### Results for copper interstitials: maximum atomic spin moment, gap between filled and empty levels and defect formation energy

Here I collect 8 copper interstitials together with their maximum atomic spin moment, gap between filled and empty levels and defect formation energy. All values come from my own PBE calculations in VASP 6.6.1.

| crystal | crystal structure | defect | max. spin moment of an atom (μB) | gap between filled and empty levels (eV) | defect formation energy (eV) |
|---|---|---|---|---|---|
| Sc2TaNbO8 | P2 | Cu interstitial, cell of 25 atoms | 0.3 | 0.000 | 4.04 |
| NaLiTaNbO6 | C2 | Cu interstitial, cell of 31 atoms | 0.3 | 0.000 | 2.70 |
| Na3LiI4 | P-43m | Cu interstitial, cell of 33 atoms | 0.2 | 0.163 | 2.84 |
| RbI | rock salt | Cu interstitial, cell of 33 atoms | 0.2 | 0.267 | 2.93 |
| CsI | CsCl type | Cu interstitial, cell of 33 atoms | 0.2 | 0.269 | 2.95 |
| CaF2 | I4/mmm | Cu interstitial, +1% biaxial strain in the (001) plane, cell of 25 atoms | 0.3 | 0.309 | 5.15 |
| Rb3NaMg4F12 | Im-3m | Cu interstitial, cell of 41 atoms | 0.3 | 0.448 | 4.89 |
| Ba2HfO4 | I4/mmm | Cu interstitial, cell of 36 atoms | 0.2 | 0.521 | 4.41 |

On the whole, crystals with a larger gap between filled and empty levels also have a higher defect formation energy, though the rule is not strict. Compare the Cu interstitial in RbI and the Cu interstitial in Sc2TaNbO8. The gap between filled and empty levels is 0.267 eV for the Cu interstitial in RbI and 0.000 eV for the Cu interstitial in Sc2TaNbO8, the defect formation energy 2.93 eV and 4.04 eV. Here the crystal with the larger gap between filled and empty levels has the lower defect formation energy, contrary to the trend.

All defects here carry no charge. Their energies assume that atoms are exchanged with the pure elements.